In the following table I have gathered the effective electron mass and effective hole mass of 16 crystals that contain selenium, which were obtained from SCAN calculations carried out in VASP. These calculations start from crystal structures which had been relaxed with PBE+D3(BJ) beforehand. The mean atomic mass is included for comparison, and it is obtained from the chemical formula rather than from the calculations.

| crystal | structure | electron mass (mₑ) | hole mass (mₑ) | mean atomic mass (u) |
|---|---|---|---|---|
| Ga4Te2SeS | Pm | 0.29 | 0.254 | 80.6 |
| In4Se3S | P3m1 | 0.11 | 0.192 | 91.0 |
| Mo4Se3S5 | P3m1 | 0.76 | 0.911 | 65.1 |
| Ga4Te2SeS | P3m1 | 0.11 | 0.222 | 80.6 |
| Al4Te2SeS | P3m1 | 0.46 | 0.348 | 59.3 |
| In2SeS | R3m | 0.12 | 0.218 | 85.2 |
| In2SeS | P6_3mc | 0.13 | 0.243 | 85.2 |
| BiSbTeSe2 | R3m | 0.13 | 0.111 | 123.3 |
| Al2SeS | R3m | 0.51 | 0.531 | 41.2 |
| ScSbTe2Se | P2_1/m | 0.64 | 0.337 | 100.2 |
| MgAl2Se2S2 | R-3m | 0.43 | 1.031 | 42.9 |
| Nb2SeS3Br4 | Cm | 1.30 | 1.808 | 68.1 |
| Pt2SnSe3S3 | Cm | 0.49 | 0.436 | 93.6 |
| In4Te2SeS | Pm | 0.09 | 0.159 | 103.2 |
| Mo2Se3S | P-6m2 | 0.66 | 1.067 | 76.8 |
| Sc2TeSe2 | R3m | 0.44 | 0.439 | 75.1 |

The effective hole mass and the effective electron mass appear to be linked, since a larger effective hole mass generally comes with a larger effective electron mass in this set. MgAl2Se2S2 does not follow this trend, however: its effective hole mass is larger than that of ScSbTe2Se (1.031 mₑ against 0.337 mₑ), yet its effective electron mass, 0.43 mₑ, is smaller than the 0.64 mₑ of ScSbTe2Se. The same kind of deviation also appears for Ga4Te2SeS (P3m1) and BiSbTeSe2. Although Ga4Te2SeS (P3m1) has the larger effective hole mass, with 0.222 mₑ compared to 0.111 mₑ for BiSbTeSe2, its effective electron mass is smaller, at 0.11 mₑ against 0.13 mₑ. Taking only the 4 crystals that contain indium, the mean effective electron mass is 0.11 mₑ, while for the remaining crystals it is 0.52 mₑ.